# Comparison of volume per atom and density across crystals that contain tellurium

The table lists the volume per atom and density of 7 crystals that contain tellurium, calculated with AFQMC in the unnamed plane-wave code. Unlike the other columns, the mean atomic mass requires no calculation, only the formula.

```
crystal	volume per atom (Å³)	mean atomic mass (u)	density (g/cm³)
PbTe (rock salt)	33.67	167.40	8.3
PbTe (zinc blende)	47.14	167.40	5.9
CdTe (zinc blende)	34.33	120.00	5.8
ZnTe (zinc blende)	28.22	96.49	5.7
BeTe (zinc blende)	22.30	68.31	5.1
MgTe (rock salt)	26.00	75.95	4.9
MgTe (zinc blende)	33.37	75.95	3.8
```

Where the mean atomic mass is higher, the volume per atom is mostly larger too. PbTe (rock salt) and CdTe depart from this. PbTe (rock salt) has the higher mean atomic mass (167.40 u against 120.00 u), yet its volume per atom is smaller (33.67 Å³ against 34.33 Å³). The largest volume per atom in the table belongs to PbTe (zinc blende) (47.14 Å³), the smallest to BeTe (22.30 Å³).